Gap between filled and empty levels and maximum atomic spin moment for a set of point defects in crystals that contain caesium

The table lists 12 point defects in crystals that contain caesium with their gap between filled and empty levels and maximum atomic spin moment. We calculate all values with HSE06 in VASP. r2SCAN provides the relaxed structures. The calculations here start from them.

```
crystal,crystal structure,defect,gap between filled and empty levels (eV),max. spin moment of an atom (μB)
CsRbKCrF6,F-43m,"Cs-on-Rb antisite, cell of 40 atoms",6.0,2.86
CsNiCl3,P6_3/mmc,25% Cu,2.6,1.65
CsIO3,R3m,"N-doped, cell of 45 atoms",2.5,0.59
CsGaS2,C2/c,"Ga vacancy, cell of 31 atoms",1.2,0.37
Cs2PtI6,Fm-3m,"I vacancy, cell of 35 atoms",1.0,0.40
CsLaS2,R-3m,"As-doped, cell of 28 atoms",1.0,0.34
CsVBr3,P6_3/mmc,"V vacancy, cell of 29 atoms",1.0,2.64
CsCuC2,P4_2/mmc,"P-doped, cell of 32 atoms",0.8,0.27
CsCdBr3,cubic perovskite,25% Au,0.8,0.37
ThCs2Cl6,P-3m1,"Cl interstitial, cell of 28 atoms",0.7,0.41
Cs2SiF6,Fm-3m,"Ga-doped, cell of 36 atoms",0.7,0.16
Cs2Se,Pnma,"Cs vacancy (3-fold site), cell of 23 atoms",0.2,0.10
```

The Cs vacancy in Cs2Se shows the smallest gap between filled and empty levels, 0.2 eV. The Cs-on-Rb antisite in CsRbKCrF6 shows the largest, 6.0 eV. The gap between filled and empty levels and the maximum atomic spin moment tend to rise together. A larger gap between filled and empty levels usually goes with a larger maximum atomic spin moment. An exception is As-doped CsLaS2 against the Cl interstitial in ThCs2Cl6. Its gap between filled and empty levels is larger (1.0 eV against 0.7 eV), yet its maximum atomic spin moment is smaller (0.34 μB against 0.41 μB). N-doped CsIO3 and the V vacancy in CsVBr3 give one more counterexample. Here N-doped CsIO3 has the larger gap between filled and empty levels: 2.5 eV versus 1.0 eV. But the maximum atomic spin moment of N-doped CsIO3 is 0.59 μB, and that value is smaller than the 2.64 μB of the V vacancy in CsVBr3.